Effective electron mass, effective hole mass, band gap and volume per atom computed for crystals that contain aluminium

Below are effective electron mass, effective hole mass, band gap and volume per atom of 10 crystals that contain aluminium. All values were calculated in GPAW with PW91.

| crystal | electron mass (mₑ) | hole mass (mₑ) | band gap (eV) | volume per atom (Å³) |
|---|---|---|---|---|
| YScAlN3 (P3m1) | 0.3 | 0.434 | 0.41 | 11.49 |
| Y2AlGaO6 (R-3) | 0.6 | 1.037 | 4.59 | 10.91 |
| GaAlN2 (R3m) | 0.2 | 0.485 | 2.47 | 11.39 |
| AlN (rock salt) | 0.4 | 0.578 | 4.41 | 8.46 |
| AlIn2N3 (I-4m2) | 0.1 | 0.175 | 0.44 | 13.97 |
| Al4C3 (R-3m) | 0.4 | 0.724 | 1.36 | 11.68 |
| SrTiAl2O6 (R32) | 1.4 | 1.379 | 1.87 | 10.40 |
| AlGa3P4 (Amm2) | 0.2 | 0.226 | 1.53 | 21.14 |
| YAl3Ga2N6 (P3m1) | 0.2 | 1.041 | 2.08 | 12.27 |
| Al3SbAs2 (I-4m2) | 0.1 | 0.202 | 1.11 | 25.54 |

In most cases a crystal with a larger volume per atom has a smaller effective electron mass. The trend does not hold for Al4C3 and GaAlN2. Al4C3 has the larger volume per atom, 11.68 Å³ against 11.39 Å³, but its effective electron mass is larger, 0.4 mₑ against 0.2 mₑ.